**Computed minimum direct gap, mean nearest-neighbour distance and ionisation energy of films with (10-10) faces**

The table lists the minimum direct gap, mean nearest-neighbour distance and ionisation energy of 9 films with (10-10) faces, calculated with PBEsol in GPAW.

| crystal | crystal structure | film | minimum direct gap (eV) | mean nearest-neighbour distance (Å) | ionisation energy (eV) |
|---|---|---|---|---|---|
| MgSn2Br6(10-10) | P-31m | 6.2 Å | 2.424 | 2.6940 | 6.05 |
| ZnS(10-10) | – | 10 Å, S at the surface | 2.267 | 2.2648 | 5.96 |
| CdSe(10-10) | wurtzite | 3.7 Å | 1.713 | 2.5603 | 5.61 |
| AlAs(10-10) | wurtzite | 13.9 Å | 1.562 | 2.4333 | 5.36 |
| Rb2LiRhCl6(10-10) | P-3m1 | 11.9 Å | 1.690 | 2.5470 | 5.20 |
| HgTe(10-10) | wurtzite | 4.0 Å | 1.010 | 2.7520 | 5.04 |
| CdPb2SeS2(10-10) | P-3m1 | 14.2 Å | 0.995 | 2.7289 | 4.84 |
| SiGe5C6(10-10) | P31m | 14.3 Å | 0.794 | 1.7431 | 4.52 |
| K2Sn2AsP(10-10) | – | 7 Å, P at the surface | 0.537 | 2.8014 | 3.11 |

The table shows a tendency for the ionisation energy to increase with the minimum direct gap. Rb2LiRhCl6(10-10) breaks the pattern relative to AlAs(10-10). Its minimum direct gap is larger (1.690 eV against 1.562 eV), and still its ionisation energy is lower (5.20 eV against 5.36 eV). K2Sn2AsP(10-10) shows the smallest minimum direct gap, 0.537 eV, and MgSn2Br6(10-10) the largest, 2.424 eV.